Formation energy and minimum direct gap calculated for crystals of four elements

Calculations with PBEsol, run in GPAW, gave the formation energy and minimum direct gap of 20 crystals of four elements, which are listed in the table. Unlike the other columns, the mean atomic mass did not come from the calculations. It followed directly from the formula.

```
crystal,formation energy (eV/atom),mean atomic mass (u),minimum direct gap (eV)
MgZnHg2S4 (P3m1),-0.6457,77.4,0.280
GaAgSeS (I2_12_12_1),-0.4618,72.2,0.553
Sn3TeSe3S2 (R3),-0.3351,87.2,0.570
ZnCdHgS3 (Imm2),-0.5470,79.1,0.620
TaNb2AsO10 (Pm),-2.2641,43.0,0.718
ZnBeHgS3 (P3m1),-0.6226,61.9,0.932
ScInCu2O4 (P-3m1),-1.7745,43.9,1.115
Sr2PdTeO6 (I4/m),-1.8185,50.5,1.163
Zr2HfSiO8 (Pmm2),-3.0410,43.1,1.775
V2AuSbO7 (C2),-1.6930,48.4,1.837
CaScTlN2 (R3m),-0.8955,63.5,1.988
YScC3N6 (Cm),-0.7812,23.1,2.231
KLiMgTe2 (I-4m2),-1.0012,65.1,2.309
YTi2NbO8 (I-4),-3.1020,33.8,2.461
Zr2SiSnO8 (Imm2),-2.7439,38.1,2.483
Cs2GaTlCl6 (Fm-3m),-1.5366,75.3,2.788
Ba3HfAl2O8 (Cm),-2.9591,55.2,3.032
Sc2TaNbO8 (Pnc2),-3.1317,41.0,3.078
Ca2TiSnO6 (Fm-3m),-2.6667,34.3,3.264
CaHf2PbO6 (P4mm),-2.9200,70.0,3.477
```

A higher formation energy tended to go with a smaller minimum direct gap in this set. YScC3N6 did not follow this tendency. Its formation energy was higher than that of TaNb2AsO10 (-0.7812 eV/atom against -2.2641 eV/atom), yet its minimum direct gap was larger, at 2.231 eV against 0.718 eV.

Of the crystals in the table, CaHf2PbO6 had the largest minimum direct gap, at 3.477 eV, and MgZnHg2S4 the smallest minimum direct gap, at 0.280 eV. Averaged over the 5 crystals that contain sulfur, the minimum direct gap was 0.591 eV. For the other crystals, the mean was 2.248 eV.